For 15 point defects in crystals that contain cadmium, we worked out the outward shift of the neighbours and gap between filled and empty levels. The method was PBEsol, and the program was VASP. The table shows the values.

```
crystal       crystal structure                                                                defect  mean outward shift of neighbours (Å)  gap between filled and empty levels (eV)
Zn3Cd2HgTe6                P3m1                            Cd vacancy (site 2 of 2), cell of 35 atoms                                -0.345                                       0.0
ZnCd2Hg3Te6                P3m1                     Cd-on-Hg antisite (site 2 of 3), cell of 36 atoms                                -0.005                                       0.0
Mg6ZnCdO8                P4/mmm                            Mg vacancy (site 1 of 3), cell of 31 atoms                                 0.142                                       0.0
CdSnAs2                   P-4m2                                          Sn vacancy, cell of 31 atoms                                -0.541                                       0.0
Na2CdSn                P6_3/mmc                                   Cd-on-Na antisite, cell of 32 atoms                                -0.064                                       0.0
Zn2Cd4Se3S3                P3m1                            Cd vacancy (site 3 of 4), cell of 35 atoms                                -0.295                                       0.0
Ga2CdGeN4                   I-4                                   Ga-on-Ge antisite, cell of 32 atoms                                 0.058                                       0.0
ZnCd5Te3Se3                  Cm                            Cd vacancy (site 1 of 5), cell of 35 atoms                                -0.226                                       0.0
Cd2SiGeAs4                  I-4                     As-on-Cd antisite (site 1 of 2), cell of 32 atoms                                -0.025                                       0.0
Zn4Cd2Te3Se3               P3m1                            Te vacancy (site 1 of 3), cell of 35 atoms                                -0.431                                       0.5
CdHgSeS                     R3m                                           S vacancy, cell of 27 atoms                                -0.337                                       0.8
Zn4CdSe5                    R3m                     Cd-on-Zn antisite (site 2 of 4), cell of 30 atoms                                 0.148                                       0.8
ZnCdO2                    P-4m2  O vacancy, −2.4% biaxial strain in the (001) plane, cell of 31 atoms                                -0.120                                       1.1
MgCdSe2                   I-42d                                   Mg-on-Cd antisite, cell of 32 atoms                                -0.060                                       1.6
CaCdF4                     R-3m                                   Cd-on-Ca antisite, cell of 24 atoms                                -0.001                                       3.9
```

In this table, the outward shift of the neighbours and the gap between filled and empty levels do not seem to be related.